Net spin moments per atom computed for crystals of four elements

We calculate the net spin moments per atom of 9 crystals of four elements with r2SCAN in GPAW, and the following table reports the results. A relaxation with rev-vdW-DF2 precedes these calculations and fixes the crystal structures. Unlike the other columns, the mean atomic mass requires no calculation, since the formula determines it.

| crystal | structure | net moment per atom (μB) | mean atomic mass (u) |
|---|---|---|---|
| Sc2MnGeTe5 | P3m1 | 0.6 | 95 |
| CrGaS2Br2 | Pmm2 | 0.5 | 58 |
| NbFeTe2Se2 | P2/m | 0.4 | 94 |
| VMoTe3Se | P3m1 | 0.2 | 101 |
| VWTeSe3 | P3m1 | 0.2 | 100 |
| NbFeSe2S2 | P2/m | 0.2 | 62 |
| VPt2Se3S3 | P3m1 | 0.1 | 86 |
| VSn3SeS7 | P3m1 | 0.1 | 59 |
| FeCuTeSe | Pmm2 | 0.0 | 81 |

- The net spin moment per atom does not follow the mean atomic mass in any evident way here.
- A mean net spin moment per atom of 0.2 μB characterizes the 4 crystals that contain vanadium, compared with 0.3 μB for the others.
- Among these crystals, Sc2MnGeTe5 has the largest net spin moment per atom, 0.6 μB, and FeCuTeSe the smallest, 0.0 μB.